# Crystals that contain bromine: minimum direct gap and mean nearest-neighbour distance

Listed are 7 crystals that contain bromine with their minimum direct gap and mean nearest-neighbour distance, all computed at the PBE+D3 level in Quantum ESPRESSO 7.5.

<table>
<tr><th>crystal</th><th>minimum direct gap (eV)</th><th>mean nearest-neighbour distance (Å)</th></tr>
<tr><td>Cs2Sn2Br3Cl3 (P-4m2)</td><td>0.7</td><td>3.0790</td></tr>
<tr><td>BiBrO (P4/nmm)</td><td>2.4</td><td>2.6278</td></tr>
<tr><td>AgBr (rock salt)</td><td>2.6</td><td>2.8706</td></tr>
<tr><td>CaHBr (P4/nmm)</td><td>4.0</td><td>2.5406</td></tr>
<tr><td>NaBr (rock salt)</td><td>4.2</td><td>2.9803</td></tr>
<tr><td>MgBr2 (CdI2 type)</td><td>4.3</td><td>2.6858</td></tr>
<tr><td>LiBr (rock salt)</td><td>5.1</td><td>2.7177</td></tr>
</table>

Across these crystals, minimum direct gap and mean nearest-neighbour distance vary without a clear connection.